Below are the band gap and volume per atom for 11 crystals of three elements, calculated with PBE+D3 as implemented in CP2K 2026.2. The mean atomic mass given in the table is derived from the formula alone.

<table>
<tr><th>crystal</th><th>structure</th><th>band gap (eV)</th><th>volume per atom (Å³)</th><th>mean atomic mass (u)</th></tr>
<tr><td>SnSeS</td><td>P3m1</td><td>0.6</td><td>25.10</td><td>77</td></tr>
<tr><td>Na3HI2</td><td>P4/mmm</td><td>3.3</td><td>31.94</td><td>54</td></tr>
<tr><td>GaIn2As3</td><td>Imm2</td><td>0.0</td><td>27.14</td><td>87</td></tr>
<tr><td>Al6GaN7</td><td>R3m</td><td>2.8</td><td>10.67</td><td>24</td></tr>
<tr><td>Al2SeS</td><td>R3m</td><td>1.3</td><td>23.40</td><td>41</td></tr>
<tr><td>LaGa3Ag</td><td>I-4m2</td><td>0.0</td><td>20.42</td><td>91</td></tr>
<tr><td>GeSn2C</td><td>R3m</td><td>0.0</td><td>20.52</td><td>81</td></tr>
<tr><td>Al2GaP3</td><td>P3m1</td><td>1.6</td><td>20.57</td><td>36</td></tr>
<tr><td>MgGa2N2</td><td>R-3m</td><td>1.5</td><td>11.87</td><td>38</td></tr>
<tr><td>GaInSb2</td><td>P3m1</td><td>0.0</td><td>32.85</td><td>107</td></tr>
<tr><td>Ga2SbP</td><td>P-4m2</td><td>0.0</td><td>24.92</td><td>73</td></tr>
</table>

The mean band gap is 1.9 eV over the 3 crystals that contain aluminium and 0.7 eV over the others. Crystals with a larger band gap tend to have a lower mean atomic mass, though the trend is not strict. This does not hold for Na3HI2 and Al2GaP3: the band gap of Na3HI2 is larger (3.3 eV compared with 1.6 eV), but its mean atomic mass is higher, 54 u against 36 u.